Below are the minimum direct gaps of 9 crystals that contain silver. The calculations used PBE as implemented in VASP. Before the calculations, each structure was relaxed using PBEsol. The mean atomic mass is not a calculated result. It follows directly from the formula.

| crystal | minimum direct gap (eV) | mean atomic mass (u) |
|---|---|---|
| NaAgCl2 (Amm2) | 2.19 | 50 |
| Nb2AgBiO6 (Pmm2) | 0.38 | 60 |
| YAgTe2 (P-42_1m) | 0.89 | 113 |
| KAlAgF5 (Pmmm) | 3.29 | 34 |
| Li2AgF3 (P-3m1) | 2.39 | 30 |
| NaLiIn4Ag2S8 (C2) | 1.21 | 60 |
| Ag2GePbSe4 (I-4) | 1.01 | 101 |
| CuAgBr2 (R-3m) | 0.19 | 83 |
| K2Ag2SiGeO6 (C2) | 1.43 | 41 |

Crystals with a larger minimum direct gap mostly have a lower mean atomic mass. The tendency does not hold for YAgTe2 and CuAgBr2. Although YAgTe2 has a larger minimum direct gap (0.89 eV against 0.19 eV), its mean atomic mass of 113 u is higher than the 83 u of CuAgBr2. Of all entries, KAlAgF5 has the largest minimum direct gap (3.29 eV) and CuAgBr2 the smallest minimum direct gap (0.19 eV).